**Effective electron mass and minimum direct gap of crystals of three elements**

The effective electron mass and minimum direct gap of 12 crystals of three elements in this table come from AM05 calculations in SIESTA 5.4.2. Before these calculations, each structure was relaxed with PBE. The mean atomic mass follows directly from the composition and was not calculated.

```
crystal             electron mass (mₑ)  minimum direct gap (eV)  mean atomic mass (u)
HfSi2O6 (C222)                    0.60                    5.267                    37
Sr2NF (R-3m)                      0.32                    1.629                    52
Zn3GeO4 (P3m1)                    0.25                    1.079                    42
ZnSiO3 (C2/m)                     0.31                    2.708                    28
GaInO3 (Cm)                       0.15                    0.983                    47
Zr3HfO8 (P-4m2)                   0.82                    3.983                    48
AlInO3 (R3)                       0.26                    2.340                    38
AlGaO3 (R3)                       0.31                    3.651                    29
ScInN2 (P4/nmm)                   0.30                    0.540                    47
BiAsO4 (I4_1/a)                   0.55                    2.737                    58
SnPb2O4 (P4_2/mbc)                0.31                    2.013                    85
ZrSi5N8 (Pm)                      1.11                    2.566                    25
```

HfSi2O6 has the largest minimum direct gap in the table, 5.267 eV, and ScInN2 the smallest, 0.540 eV. Crystals with a larger minimum direct gap mostly have a larger effective electron mass as well. AlGaO3 does not fit this trend. Its minimum direct gap is larger than that of ZrSi5N8 (3.651 eV against 2.566 eV), yet its effective electron mass is smaller (0.31 mₑ against 1.11 mₑ).